I ran PBEsol+D3(BJ) calculations in the unnamed plane-wave code on 8 crystals that contain titanium to get their band gap, volume per atom and density. The table gives the results.

| crystal | structure | band gap (eV) | volume per atom (Å³) | density (g/cm³) |
|---|---|---|---|---|
| HfTiC2 | Pmmn | 0.0 | 10.9 | 9.578 |
| HfTiGe2 | P2_1/m | 0.0 | 16.2 | 9.526 |
| HfTiSi2 | P2_1/m | 0.0 | 15.1 | 7.751 |
| Ba2ZrTiO6 | P4/mmm | 2.3 | 13.3 | 6.370 |
| Ti2O3 | R-3c | 0.0 | 10.0 | 4.780 |
| TiO2 | I4_1/amd | 2.1 | 11.1 | 3.969 |
| Mg2TiO4 | spinel | 4.6 | 10.3 | 3.700 |
| TiO2 | Fd-3m | 3.4 | 23.9 | 1.846 |

Of all entries, HfTiC2 comes out with the highest density (9.578 g/cm³), while TiO2 (Fd-3m) has the lowest (1.846 g/cm³). As a rule, a larger band gap goes with a lower density in this table.

Ba2ZrTiO6 does not fit this: its band gap is larger than that of Ti2O3 (2.3 eV against 0.0 eV), yet its density is higher (6.370 g/cm³ against 4.780 g/cm³). Averaged over the 5 crystals that contain oxygen, the density is 4.133 g/cm³. For the rest it is 8.952 g/cm³.